Debye temperature and elastic constant C11 of crystals of four elements

The table lists the Debye temperature and elastic constant C11 of 10 crystals of four elements. All values were calculated with MACE-MPA-0 in MACE.

| crystal | elastic Debye temperature (K) | C11 (GPa) |
|---|---|---|
| Sc2Al2InN5 (R-3m) | 701 | 394.7 |
| Zn2AlPN4 (I-4) | 634 | 239.4 |
| ZrTaNb4N6 (P3m1) | 632 | 628.5 |
| CaLaTi2O6 (Fm-3m) | 623 | 344.9 |
| La3PrCl4O4 (I4mm) | 292 | 139.8 |
| Al6InSb5P2 (R3m) | 270 | 92.9 |
| In8As4P3N (R3m) | 239 | 98.3 |
| Mg2AlCuTe4 (I-42m) | 202 | 54.6 |
| SrLi4Se2I2 (P4/mmm) | 190 | 38.9 |
| Cs4CaPb3Br12 (Im-3m) | 135 | 43.0 |

The table shows a trend. Where the elastic constant C11 is higher, the Debye temperature is mostly higher. ZrTaNb4N6 is an exception. Its elastic constant C11 is higher than that of Sc2Al2InN5 (628.5 GPa against 394.7 GPa). Yet its Debye temperature is lower: 632 K against 701 K. ZrTaNb4N6 has the highest elastic constant C11 in the table, 628.5 GPa. SrLi4Se2I2 has the lowest elastic constant C11, 38.9 GPa. The 4 crystals that contain nitrogen have a mean elastic constant C11 of 340.2 GPa. The others have a mean of 119.0 GPa.